## Band gap and formation energy for crystals of space group P-1 that contain indium

For each of 6 crystals of space group P-1 that contain indium, the table gives band gap and formation energy. These are PBEsol results obtained with Quantum ESPRESSO 7.5.

| crystal | band gap (eV) | formation energy (eV/atom) |
|---|---|---|
| La4Sc3InO12 | 4.1 | -3.357 |
| Sc6Al4GaInN12 | 1.1 | -1.441 |
| La4ScIn3O12 | 3.4 | -2.831 |
| Sc6Al3Ga2InN12 | 1.2 | -1.329 |
| Sc6Al3GaIn2N12 | 1.3 | -1.284 |
| ZnAl3In | 0.0 | 0.116 |

The highest formation energy belongs to ZnAl3In, at 0.116 eV/atom. The lowest belongs to La4Sc3InO12, at -3.357 eV/atom. Crystals with a higher formation energy mostly have a smaller band gap. One exception: Sc6Al3GaIn2N12, with formation energy -1.284 eV/atom, has a band gap of 1.3 eV, while Sc6Al4GaInN12, with formation energy -1.441 eV/atom, has 1.1 eV. So Sc6Al3GaIn2N12 has the higher formation energy but its band gap is larger.